Calculated change in volume per atom, gap between filled and empty levels and substitution energy for antimony-doped crystals that contain arsenic

For 10 antimony-doped crystals that contain arsenic I computed the change in volume per atom, gap between filled and empty levels and substitution energy using r2SCAN as implemented in the unnamed code. The values are collected below.

| crystal | crystal structure | defect | change in volume (%) | gap between filled and empty levels (eV) | substitution energy (eV) |
|---|---|---|---|---|---|
| GaAs | zinc blende | Sb-doped, cell of 32 atoms | 3.125 | 0.0 | 2.789 |
| Cu3AsS4 | Pmn2_1 | Sb-doped, cell of 32 atoms | 2.602 | 0.0 | 1.760 |
| In2CuAsSe2 | I-4m2 | Sb-doped, cell of 30 atoms | 1.401 | 0.0 | 1.536 |
| CdGeAs2 | I-42d | Sb-doped, cell of 40 atoms | 2.044 | 0.0 | 1.136 |
| Mg2Si2AsP3 | C2 | Sb-doped, cell of 64 atoms | 0.793 | 1.5 | 0.929 |
| Al5In2As4P3 | R3m | Sb-doped, cell of 42 atoms | 1.235 | 1.6 | 0.803 |
| OsAs2 | Pnnm | Sb-doped, cell of 24 atoms | 1.660 | 0.7 | 0.679 |
| GaIn3As4 | R3m | Sb-doped, cell of 32 atoms | 1.566 | 0.0 | 0.664 |
| HfMoAs4 | Cm | Sb-doped, cell of 36 atoms | 0.944 | 0.2 | 0.542 |
| In2AsP | Pmn2_1 | Sb-doped, cell of 32 atoms | 1.346 | 0.5 | 0.534 |

There is a tendency for the gap between filled and empty levels to be smaller in crystals whose change in volume per atom is larger, but it does not hold for every pair. An exception I find is Sb-doped OsAs2, whose change in volume per atom (1.660 %) is larger than that of Sb-doped In2CuAsSe2 (1.401 %) while its gap between filled and empty levels (0.7 eV) is larger than that of Sb-doped In2CuAsSe2 (0.0 eV). Averaged over the 3 crystals that contain phosphorus, the gap between filled and empty levels is 1.2 eV. For the rest it is 0.1 eV. The defects are neutral, and their energies are for atoms exchanged with the pure elements.